Computed density and density of states near the Fermi level of crystals that contain niobium

Using PBE in VASP, we computed the density and density of states near the Fermi level of 17 crystals that contain niobium. The table summarizes these results.

```
crystal,structure,density (g/cm³),DOS within 0.2 eV of the Fermi level (states/eV per atom)
SrNbO3,Imma,5.7,0.27
Nb3W2Mo,P3m1,12.2,0.65
HfTaNb2N4,C2/m,11.3,0.31
NbAl,R-3m,5.7,0.74
TaNbN2,Pmmn,11.6,0.43
ZrHfNb2N4,P-6m2,9.3,0.40
NbAl,WC type,5.7,0.67
Ta2NbN3,P-62m,11.9,0.13
Ta4Nb2N3,C2/m,13.0,0.38
NbW,P2_1/m,13.6,0.67
NbW4,C2/m,16.7,0.40
NbVN2,Pmm2,7.3,0.14
NbMo2,CdI2 type,9.6,0.56
LiNbSO,Pmm2,4.0,0.31
Nb2V4N3,C2/m,6.9,0.57
TaNb2WSi4,R3m,8.2,0.51
Nb2GaC,P6_3/mmc,7.5,0.45
```

Among these crystals, the density is highest for NbW4 (16.7 g/cm³). It is lowest for LiNbSO (4.0 g/cm³). In this set, the density of states near the Fermi level does not follow the density in any clear way.

Calculations with PBE typically give slightly too large volumes. This makes the densities slightly too low.